We calculated the mean nearest-neighbour distance, maximum atomic spin moment and surface energy of 9 films that contain nitrogen with PBE, using VASP, and collect the results here.

| crystal | crystal structure | film | mean nearest-neighbour distance (Å) | max. spin moment of an atom (μB) | surface energy (J/m²) |
|---|---|---|---|---|---|
| CrN(11-20) | WC type | 8.0 Å | 1.97 | 1.7 | 2.533 |
| Hf2CrN3(10-10) | P-3m1 | 8.2 Å | 2.05 | 2.1 | 2.443 |
| Fe2N(001) | Pbcn | 9.5 Å | 1.87 | 2.3 | 1.579 |
| GdInN2(11-20) | R-3m | 3.5 Å | 2.16 | 6.8 | 1.234 |
| TbN(001) | rock salt | 4.9 Å | 2.27 | 5.8 | 1.039 |
| GdN(001) | rock salt | 15.0 Å | 2.41 | 6.8 | 0.861 |
| Fe2NiNO(110) | I4mm | 4.0 Å | 1.91 | 3.3 | 0.759 |
| EuSnN2(11-20) | P3m1 | 3.8 Å | 2.10 | 6.4 | 0.633 |
| Cr2CN(0001) | P-3m1 | 8.1 Å | 1.90 | 0.0 | 0.563 |

As a rule, the maximum atomic spin moment is larger where the mean nearest-neighbour distance is larger, with some exceptions. The trend does not hold for CrN(11-20) and Fe2N(001). With 1.97 Å against 1.87 Å, CrN(11-20) has the larger mean nearest-neighbour distance, and still its maximum atomic spin moment, at 1.7 μB, is smaller than that of Fe2N(001), at 2.3 μB. Hf2CrN3(10-10) and Fe2NiNO(110) also go against the tendency. The mean nearest-neighbour distance of Hf2CrN3(10-10) is larger (2.05 Å against 1.91 Å), but its maximum atomic spin moment (2.1 μB) is smaller than that of Fe2NiNO(110) (3.3 μB). The mean nearest-neighbour distance of Fe2NiNO(110) (1.91 Å) is close to that of Cr2CN(0001) (1.90 Å), yet their maximum atomic spin moment differs clearly, at 3.3 μB and 0.0 μB. Crystals that contain chromium, 3 in this table, average 1.3 μB in maximum atomic spin moment, while the others average 5.2 μB.